### Band gaps for a set of crystals that contain barium

The table covers 8 crystals that contain barium. Their band gaps were not measured but calculated, using MGGAC as implemented in VASP. All crystal structures came from an earlier relaxation with HSE06. The mean atomic mass in the table was not a result of the calculations but followed from the formula.

| crystal | structure | mean atomic mass (u) | band gap (eV) |
|---|---|---|---|
| Ba2YTaO6 | C2/m | 64.05 | 4.291 |
| BaSrO2 | P-3m1 | 64.24 | 3.243 |
| Ba2ScTaO6 | Fm-3m | 59.66 | 3.858 |
| Ba2ScRuO6 | Fm-3m | 51.67 | 0.877 |
| Ba2LaTaO6 | C2/m | 69.05 | 4.299 |
| BaAgP | P6_3/mmc | 92.06 | 0.568 |
| Ba2TaBiO6 | C2/m | 76.06 | 2.836 |
| BaSnO3 | cubic perovskite | 60.81 | 2.313 |

- Ba2LaTaO6 came out with the largest band gap (4.299 eV), while BaAgP had the smallest (0.568 eV).
- The table showed no evident trend linking the band gap to the mean atomic mass.
- The mean band gap was 3.821 eV for the 4 crystals that contain tantalum and 1.750 eV for the rest.